Below you will find 12 point defects in crystals that contain oxygen. Their maximum shift of a host atom, outward shift of the neighbours and maximum atomic spin moment were calculated with PBE, and Quantum ESPRESSO was the program used.

```
crystal	crystal structure	defect	max. shift of a host atom (Å)	mean outward shift of neighbours (Å)	max. spin moment of an atom (μB)
Mg3ZnO4	R-3m	Zn vacancy, cell of 31 atoms	0.1	0.084	0.22
Na2CaOF2	P4/mmm	Na vacancy, cell of 23 atoms	0.2	0.117	0.26
CO2	P4_12_12	C vacancy, cell of 23 atoms	0.2	0.129	0.48
SrCaTi2O6	I-42m	Ti vacancy, cell of 39 atoms	0.2	0.111	0.36
KLaTi2O6	Amm2	O vacancy (site 3 of 3), cell of 29 atoms	0.2	0.036	0.01
BaO2	I4/mmm	Ba vacancy, cell of 23 atoms	0.2	0.081	0.25
Ga3PO7	R3m	Ga vacancy, cell of 32 atoms	0.2	0.057	0.51
Al2SiO5	Pnma	Al vacancy (4-fold site), cell of 31 atoms	0.3	0.114	0.61
MnGeO3	R3c	Mn-on-Ge antisite, cell of 40 atoms	0.3	0.139	3.94
GaIn3O6	R3	In vacancy (site 2 of 3), cell of 39 atoms	0.4	0.182	0.46
MnAs2O6	P-31m	As vacancy, cell of 26 atoms	0.5	0.120	2.57
Si2GeO6	C2	Si vacancy, cell of 35 atoms	1.0	-0.272	0.55
```

A quick scan shows that the maximum atomic spin moment ranges from 0.01 μB for the O vacancy in KLaTi2O6 up to 3.94 μB for the Mn-on-Ge antisite in MnGeO3. One trend stands out: when the maximum shift of a host atom is larger, the maximum atomic spin moment is in most cases larger too. Exceptions do occur, such as the Si vacancy in Si2GeO6 compared with the Mn-on-Ge antisite in MnGeO3. With 1.0 Å against 0.3 Å, the Si vacancy in Si2GeO6 has the larger maximum shift of a host atom, but its maximum atomic spin moment (0.55 μB) is smaller than that of the Mn-on-Ge antisite in MnGeO3 (3.94 μB).